Calculated ionisation energy, electron affinity and band gap of films that contain arsenic

We look at 8 films that contain arsenic. The table gives their ionisation energy, electron affinity and band gap. The values were calculated in Quantum ESPRESSO with PBEsol. Structure relaxation was done earlier, with PBE.

```
crystal            crystal structure                     film  ionisation energy (eV)  electron affinity (eV)  band gap (eV)
AlGaAsN(11-20)                  P3m1                    5.4 Å                   5.149                   4.715          0.434
Ge15As2N18(0001)                   –   8 Å, As at the surface                   5.554                   4.666          0.888
Al5B5As8P2(11-20)                  –    9 Å, P at the surface                   5.000                   4.654          0.346
Al2AsP(11-20)                    R3m                   13.9 Å                   5.466                   4.617          0.849
GaInAsP(11-20)                  P3m1                    6.2 Å                   5.421                   4.386          1.035
Ga3Sb2As(110)                      –  13 Å, As at the surface                   4.621                   4.256          0.365
CaZn2As2(10-11)                P-3m1                    9.7 Å                   4.689                   3.940          0.749
AlAs(11-20)                 wurtzite                    8.1 Å                   5.535                   3.853          1.683
```

Of all the crystals, Ge15As2N18(0001) has the highest ionisation energy. It is 5.554 eV. At the other end stands Ga3Sb2As(110), with 4.621 eV. There is a trend. A larger band gap tends to go with a higher ionisation energy. Compare GaInAsP(11-20) and Ge15As2N18(0001). The band gap is larger for GaInAsP(11-20), 1.035 eV against 0.888 eV. Still, the ionisation energy of GaInAsP(11-20) is lower, 5.421 eV against 5.554 eV.